**Net spin moments per atom computed for crystals of two elements**

Below are calculated values of the net spin moments per atom for 17 crystals of two elements, obtained with PBE in GPAW 26.7.0. Before the calculations, the structures were relaxed with a different method, rev-vdW-DF2. Unlike the other columns, the mean atomic mass comes straight from the chemical formula and was not calculated.

| crystal | structure | mean atomic mass (u) | net moment per atom (μB) |
|---|---|---|---|
| MnCl2 | R-3m | 41.95 | 0.00 |
| FeCl2 | C2/m | 42.25 | 0.00 |
| FeCl2 | fluorite | 42.25 | 1.33 |
| FeCl2 | R-3m | 42.25 | 1.33 |
| CoCl2 | R-3m | 43.28 | 1.00 |
| MnBr2 | C2/m | 71.58 | 0.00 |
| FeBr2 | CdI2 type | 71.88 | 1.33 |
| VBr3 | R-3 | 72.66 | 0.50 |
| NiBr2 | CdI2 type | 72.83 | 0.66 |
| CoBr2 | CdI2 type | 72.91 | 0.99 |
| CrBr3 | R-3 | 72.93 | 0.75 |
| CuBr2 | CdI2 type | 74.45 | 0.00 |
| NiBr3 | R-3 | 74.60 | 0.25 |
| MoSe2 | Pa-3 | 84.63 | 0.65 |
| VTe2 | P6_3/mmc | 102.05 | 0.29 |
| MnI2 | C2/m | 102.91 | 0.00 |
| NiI2 | R-3m | 104.16 | 0.67 |

NiBr2 and NiI2 differ little in net spin moment per atom, at 0.66 μB and 0.67 μB, but clearly in mean atomic mass, at 72.83 u and 104.16 u. The mean atomic mass does not follow the net spin moment per atom in any evident way here. Taken as a group, the 3 crystals that contain manganese average 0.00 μB in net spin moment per atom, against 0.70 μB for all other entries.